**Volume per atom, density and formation energy of crystals of space group R-3m that contain vanadium**

The volume per atom, density and formation energy of 7 crystals of space group R-3m that contain vanadium are shown below. They were computed with GPAW 26.7.0 at the PBE level. The column for mean atomic mass is taken from the formula of each crystal. It is not a calculated result.

<table>
<tr><th>crystal</th><th>volume per atom (Å³)</th><th>mean atomic mass (u)</th><th>density (g/cm³)</th><th>formation energy (eV/atom)</th></tr>
<tr><td>V2PN</td><td>11.241</td><td>36.72</td><td>5.424</td><td>−0.79</td></tr>
<tr><td>NbVC2</td><td>10.162</td><td>41.97</td><td>6.858</td><td>−0.52</td></tr>
<tr><td>Li2ScVRh4</td><td>13.985</td><td>65.18</td><td>7.739</td><td>−0.49</td></tr>
<tr><td>HfTaV4</td><td>15.810</td><td>93.87</td><td>9.859</td><td>−0.03</td></tr>
<tr><td>TaVGe2</td><td>17.150</td><td>94.29</td><td>9.129</td><td>0.10</td></tr>
<tr><td>Zr2V3Zn</td><td>16.706</td><td>66.78</td><td>6.637</td><td>−0.03</td></tr>
<tr><td>TaV</td><td>16.607</td><td>115.95</td><td>11.593</td><td>0.32</td></tr>
</table>

Among these crystals, the density is highest for TaV and lowest for V2PN. The values are 11.593 g/cm³ and 5.424 g/cm³. Most crystals with a higher density also show a higher mean atomic mass.

Compare NbVC2 and Zr2V3Zn. The density is 6.858 g/cm³ for NbVC2 and 6.637 g/cm³ for Zr2V3Zn. The mean atomic mass is 41.97 u for NbVC2 and 66.78 u for Zr2V3Zn. So NbVC2 has the higher density but the lower mean atomic mass. Density equals mean atomic mass divided by volume per atom. The mean atomic mass of Zr2V3Zn is larger than that of NbVC2. Its volume per atom is also larger, 16.706 Å³ against 10.162 Å³. The volume wins, and Zr2V3Zn is the less dense crystal. The table holds 3 crystals that contain tantalum. The mean density is 10.194 g/cm³ for these and 6.665 g/cm³ for the rest.